## Mean nearest-neighbour distance and electron affinity across films that contain boron

We collect here the mean nearest-neighbour distance and electron affinity of 8 films that contain boron. PBEsol calculations in VASP 6.6.1 provide every value.

| crystal | crystal structure | film | mean nearest-neighbour distance (Å) | electron affinity (eV) |
|---|---|---|---|---|
| AlBN2(010) | Cm | 5.3 Å | 1.53 | 3.132 |
| Al2BN3(10-10) | – | 8 Å, B at the surface | 1.69 | 3.218 |
| BSb(110) | zinc blende | 7.4 Å | 2.23 | 4.664 |
| B5SbAs4(11-20) | R3m | 6.9 Å | 2.05 | 4.818 |
| Mg3BN3(110) | P4/mmm | 10.9 Å | 1.75 | 3.339 |
| AlB3PN3(010) | Cm | 5.6 Å | 1.55 | 3.726 |
| LiBO2(010) | P2_1/c | 10.9 Å | 1.49 | 1.165 |
| BP(110) | zinc blende | 8.0 Å | 1.92 | 5.218 |

The table shows a tendency for the electron affinity to increase along with the mean nearest-neighbour distance. One exception involves BSb(110) and BP(110). Although BSb(110) has the larger mean nearest-neighbour distance, with 2.23 Å against 1.92 Å, its electron affinity of 4.664 eV is smaller than that of BP(110), 5.218 eV. BSb(110) has the largest mean nearest-neighbour distance in the table, 2.23 Å, and LiBO2(010) the smallest, 1.49 Å.